The surface energy and mean nearest-neighbour distance in the following table were computed in VASP with r2SCAN, for 16 films with (110) faces that contain platinum.

\begin{tabular}{lrrrr}
\hline
crystal & crystal structure & film & surface energy (J/m²) & mean nearest-neighbour distance (Å) \\
\hline
AlPt(110) & CsCl type & 4.3 Å & 1.241 & 2.596 \\
PtSn4(110) & Ccce & 5.6 Å & 0.530 & 2.683 \\
YPtSb(110) & half-Heusler & 11.5 Å & 1.246 & 2.772 \\
Cs2PtF6(110) & Fm-3m & 9.5 Å & 0.171 & 2.208 \\
PdPt(110) & P4/mmm & 5.8 Å & 1.919 & 2.718 \\
YPtBi(110) & half-Heusler & 7.2 Å & 1.122 & 2.826 \\
NiPtSi2(110) & P4mm & 6.9 Å & 0.833 & 2.350 \\
NiPtRu2(110) & Pmmm & 4.3 Å & 2.031 & 2.515 \\
Cu2AgPt(110) & Pmm2 & 4.4 Å & 1.355 & 2.591 \\
PtRu(110) & P4/mmm & 5.7 Å & 2.585 & 2.661 \\
Cs2PtBr6(110) & Fm-3m & 11.3 Å & 0.126 & 2.768 \\
Al2Pt(110) & antifluorite & 12.5 Å & 1.496 & 2.517 \\
Cs2PdPt2Se4(110) & Fmmm & 11.4 Å & 0.813 & 2.696 \\
LiLu2Pt(110) & Heusler & 7.2 Å & 1.168 & 2.901 \\
LiCdPtSn(110) & F-43m & 6.9 Å & 0.758 & 2.789 \\
Al3NiCuPt(110) & P4mm & 8.4 Å & 1.243 & 2.502 \\
\hline
\end{tabular}

PtRu(110) has the highest surface energy in the table, 2.585 J/m², and Cs2PtBr6(110) the lowest, 0.126 J/m². In this table, the mean nearest-neighbour distance and the surface energy are not related in any clear way. PdPt(110) and Cs2PdPt2Se4(110) have nearly the same mean nearest-neighbour distance (2.718 Å and 2.696 Å), but clearly different surface energies: 1.919 J/m² against 0.813 J/m².